Defect formation energy and maximum gap near the Fermi level of point defects in crystals that contain sulfur

Each row gives the calculated defect formation energy and maximum gap near the Fermi level of one of 7 point defects in crystals that contain sulfur (r2SCAN+D3(BJ), GPAW 26.7.0).

| crystal | crystal structure | defect | defect formation energy (eV) | max. gap near the Fermi level (eV) |
|---|---|---|---|---|
| HfS2 | CdI2 type | Hf vacancy, cell of 26 atoms | 8.469 | 1.449 |
| Sn2SeS3 | P3m1 | Kr interstitial, cell of 25 atoms | 2.831 | 1.003 |
| SnSeS | P3m1 | S-on-Sn antisite (site 3 of 4), cell of 36 atoms | 2.421 | 0.939 |
| WMoS4 | Pmma | Cu interstitial, cell of 25 atoms | 1.556 | 0.656 |
| W2TeSe2S | P3m1 | Te vacancy, cell of 23 atoms | 1.940 | 0.654 |
| PtSnS4 | P-3m1 | Pt vacancy, cell of 23 atoms | 4.083 | 0.616 |
| W2SeS3 | P3m1 | Se-on-W antisite (next to 6 S), cell of 24 atoms | 6.334 | 0.500 |

Here defect formation energy and maximum gap near the Fermi level vary without a clear connection. Neutral defects only, and atoms are exchanged with the pure elements.